Results: electron affinity, band gap and ionisation energy for films that contain nitrogen

For 12 films that contain nitrogen I calculated the electron affinity, band gap and ionisation energy with LDA, using CP2K 2026.2. The results are in the table. The geometries come from an earlier relaxation with PBEsol.

| crystal | crystal structure | film | electron affinity (eV) | band gap (eV) | ionisation energy (eV) |
|---|---|---|---|---|---|
| Sc2AlN3(100) | Cmc2_1 | 10.6 Å | 2.09 | 0.9 | 3.0 |
| YScN2(110) | P4/mmm | 4.7 Å | 2.93 | 0.2 | 3.2 |
| Sc2GaN3(001) | I4/mmm | 13.2 Å | 3.70 | 0.2 | 3.9 |
| YScInN3(110) | I4mm | 9.3 Å | 3.20 | 0.9 | 4.1 |
| Sc2Al2InN5(100) | C2/m | 13.2 Å | 3.92 | 0.3 | 4.3 |
| Sc3In2N5(110) | I4/mmm | 6.8 Å | 3.73 | 0.7 | 4.5 |
| Ti2N2O(010) | Cmc2_1 | 9.0 Å | 2.88 | 2.0 | 4.9 |
| AlGaAsN(11-20) | P3m1 | 3.5 Å | 3.30 | 2.1 | 5.4 |
| Ga2AsN(11-20) | R3m | 3.6 Å | 3.54 | 2.0 | 5.6 |
| GaInN2(010) | Cm | 15.1 Å | 5.10 | 0.8 | 5.9 |
| B4PN3(010) | Cm | 6.8 Å | 3.87 | 2.1 | 5.9 |
| GaAlN2(11-20) | P3m1 | 7.9 Å | 3.84 | 2.1 | 6.0 |

As a rule in this table, a larger band gap goes together with a higher ionisation energy. Sc2AlN3(100) and Sc2Al2InN5(100) go against this. Sc2AlN3(100) has the larger band gap of the two, 0.9 eV compared with 0.3 eV, but its ionisation energy, 3.0 eV, is lower than the 4.3 eV of Sc2Al2InN5(100). Taking only the 6 crystals that contain scandium, I get a mean ionisation energy of 3.8 eV, against 5.6 eV for all other entries.